## Computed band gap and formation energy for crystals of space group C2/m that contain oxygen

Listed below are the band gap and formation energy of 9 crystals of space group C2/m that contain oxygen, as calculated in VASP 6.6.1 with PBEsol.

| crystal | band gap (eV) | formation energy (eV/atom) |
|---|---|---|
| Sc4GeO8 | 3.4 | -3.1318 |
| Sr6Si2SO | 0.6 | -1.1559 |
| Cr2GaAuO4 | 0.0 | -1.4502 |
| Sc2Al2SiO8 | 3.8 | -3.1131 |
| MnCr2O4 | 0.8 | -1.7710 |
| Mo2S3O3 | 0.0 | -0.9907 |
| Sr4RhSbO8 | 0.0 | -2.2831 |
| Ti3SiO8 | 1.4 | -3.0246 |
| Bi8Te3SeO8 | 0.0 | -0.9895 |

Of the crystals in the table, Bi8Te3SeO8 has the highest formation energy (-0.9895 eV/atom) and Sc4GeO8 the lowest (-3.1318 eV/atom). A tendency can be observed for the band gap to be smaller in crystals whose formation energy is higher, though not without exceptions. Compared with Sr4RhSbO8, Sr6Si2SO has the higher formation energy (-1.1559 eV/atom against -2.2831 eV/atom) and nevertheless the larger band gap (0.6 eV against 0.0 eV), contrary to the tendency.